Using SevenNet at the SevenNet-l3i5 level, we computed the elastic constant C44 and Poisson's ratio of 17 crystals that contain indium. The table collects these results.

| crystal | structure | C44 (GPa) | Poisson's ratio |
|---|---|---|---|
| ScGaIn2O6 | R3 | 63.2 | 0.33 |
| In5As4P | R3m | 21.0 | 0.30 |
| RbIn6Ni4 | P-6m2 | 20.8 | 0.37 |
| InP | wurtzite | 32.1 | 0.25 |
| In2CO | P-6m2 | 56.1 | 0.33 |
| LiIn3P2Te2 | P-4m2 | 18.7 | 0.26 |
| Sc2GaInO6 | P-3m1 | 58.2 | 0.37 |
| RbIn6Ag4 | P-6m2 | 9.1 | 0.41 |
| MgScInC | P-6m2 | 15.7 | 0.29 |
| In6AsN5 | P31m | 32.7 | 0.34 |
| Lu3GaInN5 | R3m | 77.8 | 0.31 |
| InCdSbSe | R3m | 11.9 | 0.36 |
| In2BiSe4 | P4/nnc | 7.5 | 0.24 |
| AlIn3O6 | R3 | 66.8 | 0.31 |
| CuInS2 | P6_3/mmc | 3.9 | 0.39 |
| GaIn3O6 | R-3 | 46.0 | 0.30 |
| ZnIn2O4 | spinel | 67.0 | 0.32 |

Sorting the crystals by Poisson's ratio does not bring any order into the elastic constant C44. Among the crystals that contain phosphorus, 3 in number, the Poisson's ratio averages 0.27. The other crystals average 0.33.

Not all of these crystals need be possible to make. The calculations do not settle that question, and some entries exist only on paper.